# Crystals that contain silicon: band gaps

The table lists the band gaps of 8 crystals that contain silicon, calculated with MS2 in GPAW 26.7.0. Before the calculations, each structure was relaxed using PBE. Mean atomic masses need no calculation of the kind above. They are read off the chemical formula.

```
crystal    structure  mean atomic mass (u)  band gap (eV)
SiGe2Sn3        P3m1                 88.25           0.00
Pd6Si2Ge         P-6                 85.26           0.00
BaSc2Si2        P4mm                 56.68           0.88
SiSnC2         P-4m2                 42.70           1.24
Si4GeSnC2         Pm                 40.96           0.55
Si3SnO8         Immm                 27.58           3.77
SiO2          P6_222                 20.03           5.95
SiCO4           P321                 17.35           6.26
```

- Compared pair by pair, the crystal whose mean atomic mass is higher usually has the smaller band gap.
- The tendency does not hold for BaSc2Si2 and Si4GeSnC2. Although BaSc2Si2 has a higher mean atomic mass (56.68 u against 40.96 u), its band gap of 0.88 eV is larger than the 0.55 eV of Si4GeSnC2.
- The mean band gap is 5.33 eV among the 3 crystals that contain oxygen and 0.53 eV among the rest.